**Maximum zone-centre phonon frequency without LO shift, density and minimum optical phonon frequency for a set of crystals of space group I4/mmm**

Below are 12 crystals of space group I4/mmm with their maximum zone-centre phonon frequency without LO shift, density and minimum optical phonon frequency, all computed with LDA using SIESTA.

| crystal | max. phonon at Γ, no LO shift (cm⁻¹) | density (g/cm³) | min. optical phonon at Γ (cm⁻¹) |
|---|---|---|---|
| ZrAl3 | 344.4 | 4.283 | 127.7 |
| NbAl3 | 369.8 | 4.727 | 173.0 |
| BaSe2 | 263.2 | 5.382 | 34.9 |
| Ba2ZnN2 | 655.4 | 5.767 | 74.2 |
| Cr2Al | 402.9 | 6.081 | 236.6 |
| Ga2SeO2 | 651.8 | 6.356 | -89.1 |
| Ti2Ag | 302.1 | 7.032 | 137.2 |
| Ag2PdH4 | 1659.1 | 7.895 | -341.0 |
| Cr2In | 354.7 | 8.752 | 162.0 |
| WP2 | 341.9 | 10.159 | 169.4 |
| LiAu8 | 347.4 | 17.947 | 62.8 |
| Pt3Re | 194.7 | 22.140 | 123.5 |

No pattern connecting density and maximum zone-centre phonon frequency without LO shift emerges from this table. No crystal in the table exceeds Pt3Re in density (22.140 g/cm³), and none falls below ZrAl3 (4.283 g/cm³).

The table lists imaginary phonon frequencies as negative numbers. Any such value means the structure is unstable in this form.